Data brief: elastic constant C12, elastic constant C11 and band gap of crystals that contain selenium

This brief covers 10 crystals that contain selenium. Their elastic constant C12, elastic constant C11 and band gap were calculated with PBEsol, run in VASP 6.6.1.

\begin{tabular}{lrrrr}
\hline
crystal & structure & C12 (GPa) & C11 (GPa) & band gap (eV) \\
\hline
NiSe & zinc blende & 97.14 & 112 & 0.00 \\
AlGaIn2Se6 & P-6m2 & 68.83 & 86 & 0.00 \\
ZnSe & zinc blende & 53.30 & 90 & 1.23 \\
Cd3Hg3SeS5 & P3m1 & 51.47 & 82 & 0.00 \\
CdSe & rock salt & 44.72 & 125 & 0.00 \\
TlCuSe2 & P-4m2 & 34.44 & 86 & 0.00 \\
Zn4CdSe3S2 & I-4m2 & 34.35 & 110 & 1.19 \\
CsAlSe2 & Fd-3m & 28.72 & 35 & 0.56 \\
KYSe2 & R-3m & 21.38 & 80 & 1.78 \\
Rb2SeCl6 & Fm-3m & 9.87 & 22 & 2.44 \\
\hline
\end{tabular}

Compare TlCuSe2 and Zn4CdSe3S2: close in elastic constant C12 (34.44 GPa, 34.35 GPa), they are well apart in band gap (0.00 eV, 1.19 eV). As a tendency, a higher elastic constant C12 goes with a smaller band gap. Compare ZnSe with TlCuSe2: the elastic constant C12 is 53.30 GPa against 34.44 GPa, so higher for ZnSe, while the band gap of ZnSe is larger, 1.23 eV against 0.00 eV.

Not all of these crystals need be makeable, as calculations of this kind do not show that, and some exist only on paper.